Below are the maximum gap near the Fermi level and change in volume per atom for 6 point defects in crystals that contain sulfur, calculated with rVV10 as implemented in VASP.

| crystal | crystal structure | defect | max. gap near the Fermi level (eV) | change in volume (%) |
|---|---|---|---|---|
| PtSnS4 | P-3m1 | Sb-doped, cell of 24 atoms | 0.577 | 2.5 |
| HfS2 | CdI2 type | Gd-doped, cell of 27 atoms | 1.049 | 1.1 |
| Sb2S3 | Pnma | Pb-doped, cell of 40 atoms | 1.160 | 0.1 |
| GaS | R-3m | 25% Al | 1.284 | -0.3 |
| S | P3_221 | Co-doped, cell of 27 atoms | 0.434 | -1.5 |
| SnS2 | P6_3mc | 25% Se | 0.636 | -1.6 |

Of all the entries, GaS with 25% Al shows the largest maximum gap near the Fermi level (1.284 eV) and Co-doped S the smallest (0.434 eV). Comparing the change in volume per atom with the maximum gap near the Fermi level row by row, no consistent pattern shows up.